## Computed values: outward shift of the neighbours, defect formation energy and maximum gap near the Fermi level of point defects in crystals that contain magnesium

The table lists the outward shift of the neighbours, defect formation energy and maximum gap near the Fermi level of 12 point defects in crystals that contain magnesium. All values were calculated with r2SCAN in VASP 6.6.1.

```
crystal	crystal structure	defect	mean outward shift of neighbours (Å)	defect formation energy (eV)	max. gap near the Fermi level (eV)
MgTe	wurtzite	Te vacancy, cell of 35 atoms	-0.352	4.1	1.86
Mg3Zn5O8	Imm2	O vacancy (site 4 of 4), cell of 31 atoms	-0.124	4.6	2.20
MgSn2Pb3Se6	P3m1	Se vacancy (site 5 of 6), cell of 35 atoms	-0.121	2.5	0.27
MgSn2Se2S	P-3m1	S vacancy, cell of 23 atoms	-0.091	2.2	0.45
MgCdSeS	P3m1	Mg-on-Cd antisite, cell of 36 atoms	-0.084	-1.6	2.09
Mg4ZnCdO6	P2/m	O vacancy (site 2 of 4), cell of 23 atoms	-0.034	4.8	2.19
Mg4SiSnO8	F-43m	O vacancy (next to 1 Si), cell of 27 atoms	-0.004	6.7	1.83
MgSb2O6	P4_2/mnm	O vacancy (site 1 of 2), cell of 35 atoms	-0.001	4.2	1.34
MgZn3O4	Pmm2	Zn-on-Mg antisite, cell of 32 atoms	0.016	2.5	1.57
Mg2SnS3	Immm	S vacancy (site 1 of 2), cell of 29 atoms	0.034	3.1	0.65
MgCdS2	P3m1	Cd-on-Mg antisite, cell of 36 atoms	0.086	1.7	2.43
Mg2Zn2CdO5	R3m	Cd-on-Zn antisite (site 1 of 2), cell of 30 atoms	0.179	1.1	1.03
```

No clear trend links the defect formation energy to the maximum gap near the Fermi level in these crystals. Split the table in two. The 4 crystals that contain tin average 0.80 eV in maximum gap near the Fermi level. The others average 1.84 eV. The maximum gap near the Fermi level ranges from 0.27 eV for the Se vacancy in MgSn2Pb3Se6 to 2.43 eV for the Cd-on-Mg antisite in MgCdS2. The defects are neutral. Their energies are for atoms exchanged with the pure elements.